### Table of effective hole mass and effective electron mass for a set of crystals that contain nitrogen

Calculations with PBEsol+D3(BJ) in SIESTA have now been completed for 8 crystals that contain nitrogen, and the table presents the resulting effective hole mass and effective electron mass. Prior to these calculations, the crystal structures had been relaxed with r2SCAN.

| crystal | hole mass (mₑ) | electron mass (mₑ) |
|---|---|---|
| SnH5CI3N2 (Amm2) | 0.1 | 0.19 |
| AlIn3N4 (Pm) | 0.2 | 0.08 |
| GaN (zinc blende) | 0.4 | 0.16 |
| ZnGeN2 (Pna2_1) | 0.5 | 0.18 |
| Al3Ga3In2N8 (Pm) | 0.6 | 0.19 |
| AlN (zinc blende) | 0.7 | 0.36 |
| Si2SnN4 (P2_1/m) | 1.2 | 0.43 |
| As3N5 (Imm2) | 1.3 | 0.27 |

The effective electron mass ranges from 0.08 mₑ for AlIn3N4 to 0.43 mₑ for Si2SnN4. A larger effective hole mass is, for the most part, accompanied by a larger effective electron mass. GaN and SnH5CI3N2 form an exception: the larger effective hole mass belongs to GaN (0.4 mₑ, compared with 0.1 mₑ), whereas its effective electron mass (0.16 mₑ) is smaller than that of SnH5CI3N2 (0.19 mₑ).